Here 11 crystals that contain tin are set side by side by their elastic constant C12 and minimum optical phonon frequency. Every value was computed with PBEsol using the unnamed plane-wave code.

```
crystal      structure  C12 (GPa)  min. optical phonon at Γ (cm⁻¹)
LiCo2Sn        Heusler      112.5                              200
Sn5Te4Se        I4/mmm       55.7                              -47
Sn4Pb            I-4m2       20.4                               24
Cu3Ag3Sn2        P-6m2       92.6                               58
Ir3Sn2S2          R-3m      102.4                              -35
AgSnAs        P4_2/mmc       34.3                              -53
CdCu3SiSnO8        R3m      133.2                               72
InAu4Sn2Sb      I4/mmm       49.4                               21
LiCdAuSn         F-43m       72.4                               89
AuPd2Sn        Heusler      166.2                              119
ZrHfSn           P-62m       86.6                               68
```

- There is a general trend linking the two properties. Crystals whose minimum optical phonon frequency is higher mostly have an elastic constant C12 that is higher too.
- The trend does not always hold. Sn4Pb has a higher minimum optical phonon frequency than Sn5Te4Se (24 cm⁻¹ against -47 cm⁻¹), yet its elastic constant C12 is lower: 20.4 GPa compared with 55.7 GPa.
- The elastic constant C12 spans a range from 20.4 GPa for Sn4Pb up to 166.2 GPa for AuPd2Sn.

In the table of phonon frequencies, a negative entry is the usual way of writing an imaginary frequency, and its presence tells us that the structure is not stable in this form.